# Crystals of three elements: density, bulk modulus, Poisson's ratio and elastic constant C13

Below are density, bulk modulus, Poisson's ratio and elastic constant C13 of 14 crystals of three elements. All values were calculated in SevenNet 0.13.0 with SevenNet-l3i5.

```json
[
  {"crystal": "HfV3N4", "structure": "P4/mmm", "density (g/cm³)": 8.4, "bulk modulus (GPa)": 376.95, "Poisson's ratio": 0.429, "C13 (GPa)": 242.9},
  {"crystal": "VWN", "structure": "R3m", "density (g/cm³)": 12.0, "bulk modulus (GPa)": 259.99, "Poisson's ratio": 0.428, "C13 (GPa)": 198.5},
  {"crystal": "Hf2CO", "structure": "R-3m", "density (g/cm³)": 12.8, "bulk modulus (GPa)": 199.48, "Poisson's ratio": 0.334, "C13 (GPa)": 131.9},
  {"crystal": "GaNi6Sn", "structure": "P-6m2", "density (g/cm³)": 9.2, "bulk modulus (GPa)": 172.71, "Poisson's ratio": 0.360, "C13 (GPa)": 123.8},
  {"crystal": "LiAlO2", "structure": "R-3m", "density (g/cm³)": 3.3, "bulk modulus (GPa)": 141.32, "Poisson's ratio": 0.236, "C13 (GPa)": 35.7},
  {"crystal": "Al5NiPt4", "structure": "P3m1", "density (g/cm³)": 9.6, "bulk modulus (GPa)": 135.79, "Poisson's ratio": 0.432, "C13 (GPa)": 125.1},
  {"crystal": "Cu6PdSn", "structure": "P4/mmm", "density (g/cm³)": 9.3, "bulk modulus (GPa)": 134.43, "Poisson's ratio": 0.380, "C13 (GPa)": 122.2},
  {"crystal": "YGaPt2", "structure": "P6_3/mmc", "density (g/cm³)": 11.9, "bulk modulus (GPa)": 121.08, "Poisson's ratio": 0.389, "C13 (GPa)": 89.4},
  {"crystal": "Li8GeO6", "structure": "R-3", "density (g/cm³)": 3.0, "bulk modulus (GPa)": 94.51, "Poisson's ratio": 0.249, "C13 (GPa)": 50.2},
  {"crystal": "ZnCd2F6", "structure": "P-3m1", "density (g/cm³)": 5.8, "bulk modulus (GPa)": 94.39, "Poisson's ratio": 0.406, "C13 (GPa)": 85.8},
  {"crystal": "ThTeO", "structure": "P4/nmm", "density (g/cm³)": 9.4, "bulk modulus (GPa)": 71.94, "Poisson's ratio": 0.288, "C13 (GPa)": 58.3},
  {"crystal": "Mg4Sb2O", "structure": "I4/mmm", "density (g/cm³)": 4.3, "bulk modulus (GPa)": 65.77, "Poisson's ratio": 0.348, "C13 (GPa)": 51.5},
  {"crystal": "Cr3NiPb4", "structure": "P-3m1", "density (g/cm³)": 9.4, "bulk modulus (GPa)": 56.98, "Poisson's ratio": 0.366, "C13 (GPa)": 53.8},
  {"crystal": "Ca3La3Pb2", "structure": "R-3m", "density (g/cm³)": 5.9, "bulk modulus (GPa)": 31.64, "Poisson's ratio": 0.314, "C13 (GPa)": 18.7}
]
```

At 0.432, the Poisson's ratio of Al5NiPt4 is the highest Poisson's ratio in the table. At 0.236, that of LiAlO2 is the lowest Poisson's ratio. Where the Poisson's ratio is higher, the elastic constant C13 is mostly higher as well. Compared with Hf2CO, ZnCd2F6 has the higher Poisson's ratio (0.406 against 0.334), yet its elastic constant C13 of 85.8 GPa is lower than the 131.9 GPa of Hf2CO. For the 5 crystals that contain oxygen, the Poisson's ratio averages 0.291. The remaining crystals average 0.389.